Calculated values of minimum direct gaps are given for 14 crystals of four elements. The calculations used SCAN in VASP. Each structure had first been relaxed with PBEsol. Mean atomic masses are given for reference and follow from the formulae.

```
crystal	mean atomic mass (u)	minimum direct gap (eV)
Rb2TlBiCl6 (Fm-3m)	80	2.1
Cs2AgSbCl6 (Fm-3m)	71	2.6
ZrTiPb2O6 (P4mm)	65	3.2
Ba2ZrHfO6 (P4/mmm)	64	4.0
Ba2SrZr3O9 (Cmm2)	52	4.0
Ba2NbAlO6 (P4/mmm)	49	1.1
SrTi2PbO6 (P4/mmm)	49	2.5
ZrAl2PbO6 (P4/mmm)	45	3.1
BaSrTi2O6 (Fm-3m)	42	2.2
Sc2AlIn2N5 (R3m)	42	2.7
AlInCu2O4 (P-3m1)	42	1.8
Li2TaNbO6 (R3)	38	4.5
ZnAlGaO4 (R3m)	32	2.4
ScAl2InO6 (R3)	31	4.1
```

Sorting by mean atomic mass does not bring the minimum direct gap into any clear order. The minimum direct gap of Li2TaNbO6 is the largest in the table, at 4.5 eV, and that of Ba2NbAlO6 the smallest, at 1.1 eV.

Some of these crystals exist only on paper, and calculations like these do not show which of them can be made.